**Density and heat capacity at 300 K for crystals that contain vanadium**

The table below lists 12 crystals that contain vanadium with their density and heat capacity at 300 K. All values were calculated with r2SCAN in VASP.

```
crystal,density (g/cm³),isobaric heat capacity at 300 K (J/(K·mol of atoms))
V3Cr (Fm-3m),6.71,23.92
V2In (I4/mmm),7.53,23.82
VW (Fd-3m),13.33,23.75
VSe (WC type),6.98,23.66
V2Sn (I4/mmm),7.77,23.66
V2Ga (I4/mmm),6.92,23.51
VMo (Cmmm),8.44,23.49
VMo (CsCl type),8.51,23.42
VMo3 (Fm-3m),9.35,23.29
V2Al (I4/mmm),5.08,22.79
VAl (Cmmm),4.61,22.32
VCr3 (Fm-3m),7.38,22.30
```

The heat capacity at 300 K ranges from 22.30 J/(K·mol of atoms) for VCr3 up to 23.92 J/(K·mol of atoms) for V3Cr. In this table there is no clear relation between heat capacity at 300 K and density. Here is a clean group trend in heat capacity at 300 K, increasing at every step: V2Al 22.79 J/(K·mol of atoms), V2Ga 23.51 J/(K·mol of atoms), V2In 23.82 J/(K·mol of atoms).